For 11 crystals that contain nitrogen I calculated the mean nearest-neighbour distance, density and formation energy with PET-MAD-S 1.6, using UPET, and collected the results below. The mean atomic mass is simply taken from each formula and isn't part of the calculated results. One caveat: these calculations say nothing about whether every crystal here can be made, and some are known only on paper.

```
crystal,structure,mean nearest-neighbour distance (Å),mean atomic mass (u),density (g/cm³),formation energy (eV/atom)
AlInB2N4,Cm,1.6114,27,4.552,-0.710
Zr3Si3N8,R3,1.8030,34,4.762,-1.318
YAl4GaN6,Cm,1.9141,29,4.141,-1.405
YAlN2,P3m1,1.9779,36,4.171,-1.444
Al2InN3,I4/mmm,2.0078,35,5.898,-0.759
ScAlIn2N4,Pm,2.0081,45,5.348,-0.892
Nb2AlN3,C2/m,2.0805,42,7.079,-1.204
Ti2NbN3,Pmmn,2.1200,38,6.420,-1.715
Ta2WMoCN,Pm,2.1324,111,14.311,-0.509
HfNb5N6,P-6m2,2.2122,61,9.292,-1.437
Zr5HfN4,Pm,2.2840,69,7.818,-1.572
```

As a rule, though with exceptions, the mean nearest-neighbour distance is larger where the mean atomic mass is higher. ScAlIn2N4 and Ti2NbN3 go against this. ScAlIn2N4 has the higher mean atomic mass of the two (45 u against 38 u), yet its mean nearest-neighbour distance is smaller: 2.0081 Å against 2.1200 Å.